## Calculated values of change in volume per atom, distance to the site's neighbours and density of states near the Fermi level for point defects in crystals that contain selenium

Using VASP with rev-vdW-DF2, the change in volume per atom, distance to the site's neighbours and density of states near the Fermi level were calculated for 8 point defects in crystals that contain selenium, and the table below presents them side by side.

```
crystal    crystal structure                                              defect  change in volume (%)  mean distance to neighbours (Å)  DOS within 0.4 eV of the Fermi level (states/eV per atom)
Zr2TiSe6                C2/m                          La-doped, cell of 27 atoms                   3.0                           2.9145                                                        0.3
NbMoSe4                P-6m2                                              25% Sb                   1.6                           2.8272                                                        0.8
Pt3Se5S                 P3m1                                              20% Sb                   1.5                           2.6294                                                        0.3
Nb2W2SeS7               P3m1                                            4.76% Sb                   1.5                           2.9502                                                        0.4
TiPbSe3                  R3m                                            14.3% Nb                   0.1                           2.6378                                                        0.5
HfTeSe                 P-6m2  12.5% Sb, −0.5% biaxial strain in the (0001) plane                  −0.5                           2.8564                                                        0.5
HfTiSe4                P-3m1                                            6.25% As                  −0.8                           2.5664                                                        0.3
GeSe2              CdI2 type                                             5.56% P                  −3.8                           2.4562                                                        0.4
```

Crystals with a larger distance to the site's neighbours tend to have a larger change in volume per atom as well, although this is a tendency rather than a strict rule. A counterexample is provided by HfTeSe with 12.5% Sb, whose distance to the site's neighbours of 2.8564 Å is larger than the 2.6294 Å of Pt3Se5S with 20% Sb, while its change in volume per atom (−0.5 %) is nevertheless smaller than the 1.5 % of Pt3Se5S with 20% Sb. La-doped Zr2TiSe6 stands out with a change in volume per atom of 3.0 %, the largest in the table, while the change in volume per atom of GeSe2 with 5.56% P, at −3.8 %, is the smallest.